The following table gives the density and mean nearest-neighbour distance of 9 crystals that contain phosphorus, as calculated with GFN1-xTB in tblite. A note on the mass column. No calculation is needed for it. It comes from the chemical formula alone.

```
crystal      structure  density (g/cm³)  mean atomic mass (u)  mean nearest-neighbour distance (Å)
Al2AsP           P-6m2              3.9                 39.96                               2.5558
AlGa2In2P5        Imm2              3.9                 55.09                               2.4457
Al3InP4          P-4m2              2.9                 39.96                               2.4274
Al4AsP3           R-3m              3.4                 34.47                               2.5537
AlB6P7             R3m              2.8                 22.05                               2.0114
Ga2InBP4          P3m1              3.9                 48.62                               2.2942
Ga2In2AsP3          Pm              4.6                 67.12                               2.4498
AlInAsP           P3m1              4.4                 61.92                               2.4438
AlGa2InAsP3       Imm2              4.0                 56.14                               2.4239
```

There is a trend here. As the mean atomic mass goes up, the density tends to go up too. Expect some exceptions. Here is a case that breaks the rule. Al3InP4 has a mean atomic mass of 39.96 u, Al4AsP3 one of 34.47 u. So the mean atomic mass is higher for Al3InP4. Its density is 2.9 g/cm³, though, and that is lower than 3.4 g/cm³ for Al4AsP3. The atoms of Al3InP4 are heavier than those of Al4AsP3. Still, Al3InP4 has the lower density. This is fully explained by volume. The volume per atom is 22.72 Å³ for Al3InP4 and 17.07 Å³ for Al4AsP3. The mean density is 4.1 g/cm³ for the 5 crystals that contain arsenic. It is 3.4 g/cm³ for the others in the table. Start with the extremes. Ga2In2AsP3 has the highest density in the table, at 4.6 g/cm³. AlB6P7 has the lowest, at 2.8 g/cm³.